## Computed density and mean nearest-neighbour distance for crystals that contain arsenic

The table lists the density and mean nearest-neighbour distance of 11 crystals that contain arsenic, calculated with PBEsol in GPAW. The mean atomic mass was not a calculated result but followed from the formula.

| crystal | structure | density (g/cm³) | mean nearest-neighbour distance (Å) | mean atomic mass (u) |
|---|---|---|---|---|
| Au4AsF | P-43m | 10.2 | 2.226 | 147 |
| TlAs | CsCl type | 10.0 | 3.110 | 140 |
| SrMnAuAs2 | I-4m2 | 7.7 | 2.731 | 98 |
| AsTe | rock salt | 6.8 | 2.918 | 101 |
| ZnNiAs2Te2 | Pmn2_1 | 6.0 | 2.391 | 88 |
| In4SbAs2P | Cm | 5.5 | 2.610 | 95 |
| AgAsO3 | R3m | 5.5 | 1.818 | 46 |
| AlIn2As3 | Cc | 5.1 | 2.515 | 80 |
| GeAs2Te2S2 | Cm | 5.1 | 2.441 | 77 |
| Ga3AsP2 | I-4m2 | 4.5 | 2.395 | 58 |
| Al2BAs3 | Imm2 | 4.1 | 2.215 | 48 |

Of all entries, the density was highest for Au4AsF (10.2 g/cm³) and lowest for Al2BAs3 (4.1 g/cm³). On the whole, the mean atomic mass rose with the density, though not in every case. This did not hold for AgAsO3 and AlIn2As3. AgAsO3 had a higher density (5.5 g/cm³, against 5.1 g/cm³ for AlIn2As3), and yet its mean atomic mass was lower: 46 u against 80 u. The volume per atom was 26.2 Å³ for AlIn2As3 and 14.0 Å³ for AgAsO3. That difference explained why AlIn2As3 was the less dense one even though its atoms were heavier.

Whether all of these crystals can be made was not settled by the calculations, and some are known only on paper.